Crystals of space group Pm compared by band gap, shear modulus, volume per atom and bulk modulus

For 6 crystals of space group Pm, the band gap, shear modulus, volume per atom and bulk modulus were computed at the PBEsol level with VASP 6.6.1. The table gives the results.

```
crystal      band gap (eV)  shear modulus (GPa)  volume per atom (Å³)  bulk modulus (GPa)
Bi3Sb                0.000                16.81                 33.52               39.92
In4AsP3              0.334                30.35                 26.05               63.64
AlGa3SbAs2P          0.393                40.51                 23.41               68.26
Al3BAs2P2            0.444                51.36                 19.08               88.77
Si5SnC6              0.810               158.55                 11.18              202.63
Mg2ZnCdS2O2          1.233                23.66                 16.91               80.53
```

In most pairs of crystals, the one with the larger volume per atom has the smaller band gap. An exception appears between Mg2ZnCdS2O2 (volume per atom 16.91 Å³, band gap 1.233 eV) and Si5SnC6 (volume per atom 11.18 Å³, band gap 0.810 eV). The volume per atom is larger for Mg2ZnCdS2O2, but its band gap is larger. No crystal in the table exceeds the band gap of Mg2ZnCdS2O2, and none falls below that of Bi3Sb.